Calculated change in volume per atom, substitution energy and distance to the site's neighbours of point defects in crystals that contain nitrogen

We calculated the change in volume per atom, substitution energy and distance to the site's neighbours of 9 point defects in crystals that contain nitrogen. The method was PET-OMat-S. The calculations ran in UPET.

```
crystal    crystal structure                      defect  change in volume (%)  substitution energy (eV)  mean distance to neighbours (Å)
YN                 rock salt  Si-doped, cell of 54 atoms                  2.27                      5.69                           2.6434
GaN                 wurtzite  Mo-doped, cell of 36 atoms                  1.24                      2.87                           2.0325
TaNb2N3                 Cmcm   C-doped, cell of 24 atoms                  0.23                      0.96                           2.2159
ScAl2InN4                I-4  Ge-doped, cell of 32 atoms                 -2.12                      0.12                           1.9565
Al2InAsN2              I-4m2  Fe-doped, cell of 30 atoms                 -2.58                      0.44                           2.0810
MoN                   P6_3mc  Sb-doped, cell of 32 atoms                  2.58                      5.26                           2.3545
ScAlN2                 P-3m1  Ti-doped, cell of 48 atoms                 -0.88                      0.22                           2.1349
Ti3CrN4               P4/mmm  Cl-doped, cell of 32 atoms                  4.44                      3.85                           2.3948
Zr3HfCN3                Pmmm   W-doped, cell of 32 atoms                 -1.00                      3.93                           2.2993
```

No crystal in the table has a distance to the site's neighbours above that of Si-doped YN, which is 2.6434 Å. No crystal has one below that of Ge-doped ScAl2InN4, which is 1.9565 Å. The distance to the site's neighbours and the substitution energy tend to rise together. There may be exceptions. Compare Ti-doped ScAlN2 with Mo-doped GaN. Ti-doped ScAlN2 has a distance to the site's neighbours of 2.1349 Å, Mo-doped GaN one of 2.0325 Å. Still, Ti-doped ScAlN2 has a lower substitution energy, with 0.22 eV against 2.87 eV. 3 crystals in the table contain aluminium. Their mean distance to the site's neighbours is 2.0575 Å. The mean for the others is 2.3234 Å.